Crystals of space group Immm: densities of states near the Fermi level

This table covers 9 crystals of space group Immm. Their densities of states near the Fermi level were calculated in Quantum ESPRESSO at the r2SCAN level. Before these calculations, the crystal structures were relaxed with PBEsol. No calculation is needed for the mean atomic mass, which the formula fixes.

| crystal | DOS within 0.2 eV of the Fermi level (states/eV per atom) | mean atomic mass (u) |
|---|---|---|
| Au5Br2Cl3 | 0.168 | 125 |
| Co2MoB4 | 0.249 | 37 |
| Hf2Ti3N5 | 0.350 | 57 |
| Ti3Mo2N5 | 0.386 | 41 |
| Cr3P4 | 0.405 | 40 |
| TiSi2 | 0.407 | 35 |
| Mn3P4 | 0.554 | 41 |
| Co3P4 | 0.647 | 43 |
| Mn2FeCo | 0.756 | 56 |

Within this set, density of states near the Fermi level and mean atomic mass appear unrelated. The highest density of states near the Fermi level in the table belongs to Mn2FeCo (0.756 states/eV per atom), the lowest to Au5Br2Cl3 (0.168 states/eV per atom).